## The maximum atomic spin moment, gap between filled and empty levels and change in volume per atom of point defects in crystals that contain hafnium

This section treats 11 point defects in crystals that contain hafnium. The table gives their maximum atomic spin moment, gap between filled and empty levels and change in volume per atom, each computed with PBE in the unnamed plane-wave code.

| crystal | crystal structure | defect | max. spin moment of an atom (μB) | gap between filled and empty levels (eV) | change in volume (%) |
|---|---|---|---|---|---|
| Zr4HfO10 | I4/m | V-doped, cell of 60 atoms | 0.90 | 0.1 | −0.8 |
| Zr3Hf3N4O6 | Cm | 11.1% V | 0.79 | 0.4 | −1.1 |
| ZrHfSi2O8 | I-4m2 | Bi-doped, cell of 48 atoms | 0.14 | 0.1 | 1.9 |
| HfGeO4 | I4_1/a | Al-doped, cell of 24 atoms | 0.10 | 0.0 | −0.2 |
| HfSiO4 | I4_1/amd | P-doped, cell of 36 atoms | 0.28 | 0.7 | 4.3 |
| HfSn3S8 | R-3m | Sb-doped, cell of 48 atoms | 0.18 | 0.1 | 1.5 |
| Hf2TiSnO8 | P2 | N-doped, cell of 48 atoms | 0.60 | 0.9 | 0.5 |
| HfSnO4 | I4_1/amd | V-doped, cell of 24 atoms | 0.77 | 0.3 | −2.3 |
| ZrHfGe2O8 | I-4 | Bi-doped, cell of 24 atoms | 0.14 | 0.0 | 5.7 |
| BaSrHf2O6 | Cmmm | 25% Fe | 3.13 | 0.0 | −3.9 |
| ZrHfO4 | C2/m | 25% Sb | 0.15 | 0.1 | 1.0 |

On the whole, the change in volume per atom falls as the maximum atomic spin moment rises, although the trend admits exceptions. P-doped HfSiO4 and Al-doped HfGeO4 depart from the trend. With a maximum atomic spin moment of 0.28 μB, P-doped HfSiO4 exceeds Al-doped HfGeO4 (0.10 μB), yet the change in volume per atom of P-doped HfSiO4, 4.3 %, is larger than that of Al-doped HfGeO4, −0.2 %. For the change in volume per atom, Bi-doped ZrHfGe2O8 marks the upper end of the table at 5.7 %, and BaSrHf2O6 with 25% Fe marks the lower end at −3.9 %.